## Electron affinity, ionisation energy and band gap of films with (11-20) faces that contain oxygen

Here we collect 12 films with (11-20) faces that contain oxygen together with their electron affinity, ionisation energy and band gap. Every value was calculated with r2SCAN, using the unnamed plane-wave code. The crystal structures used here had been relaxed beforehand with PBE.

<table>
<tr><th>crystal</th><th>crystal structure</th><th>film</th><th>electron affinity (eV)</th><th>ionisation energy (eV)</th><th>band gap (eV)</th></tr>
<tr><td>KBrO3(11-20)</td><td>R3m</td><td>9.1 Å</td><td>2.1</td><td>6.811</td><td>4.752</td></tr>
<tr><td>MgTiO3(11-20)</td><td>R-3</td><td>5.1 Å</td><td>3.6</td><td>7.119</td><td>3.556</td></tr>
<tr><td>LiNbO3(11-20)</td><td>R3c</td><td>10.4 Å</td><td>3.4</td><td>6.994</td><td>3.550</td></tr>
<tr><td>RbLuSO(11-20)</td><td>R3m</td><td>3.7 Å</td><td>1.7</td><td>5.028</td><td>3.342</td></tr>
<tr><td>KSbO3(11-20)</td><td>R-3</td><td>8.2 Å</td><td>3.8</td><td>6.551</td><td>2.703</td></tr>
<tr><td>RbScO2(11-20)</td><td>P6_3/mmc</td><td>8.2 Å</td><td>0.6</td><td>3.015</td><td>2.389</td></tr>
<tr><td>NaLaSeO(11-20)</td><td>R3m</td><td>12.0 Å</td><td>2.0</td><td>4.262</td><td>2.229</td></tr>
<tr><td>AlInO3(11-20)</td><td>R3m</td><td>9.8 Å</td><td>4.2</td><td>5.979</td><td>1.777</td></tr>
<tr><td>CaTiTeO2(11-20)</td><td>P3m1</td><td>7.3 Å</td><td>3.3</td><td>4.307</td><td>1.027</td></tr>
<tr><td>HgSnCO(11-20)</td><td>R3m</td><td>3.6 Å</td><td>4.4</td><td>5.404</td><td>0.980</td></tr>
<tr><td>NaFeO2(11-20)</td><td>R-3m</td><td>6.1 Å</td><td>1.8</td><td>2.574</td><td>0.777</td></tr>
<tr><td>CoAgO2(11-20)</td><td>P6_3/mmc</td><td>5.8 Å</td><td>4.4</td><td>4.831</td><td>0.476</td></tr>
</table>

Of all the crystals in the table, KBrO3(11-20) has the largest band gap, 4.752 eV, and CoAgO2(11-20) the smallest, 0.476 eV. There is a tendency for the band gap and the ionisation energy to rise together: crystals with a larger band gap usually have a higher ionisation energy. RbScO2(11-20) and HgSnCO(11-20) go against the tendency. Although the band gap of RbScO2(11-20) is larger (2.389 eV versus 0.980 eV), its ionisation energy is lower than that of HgSnCO(11-20) (3.015 eV versus 5.404 eV).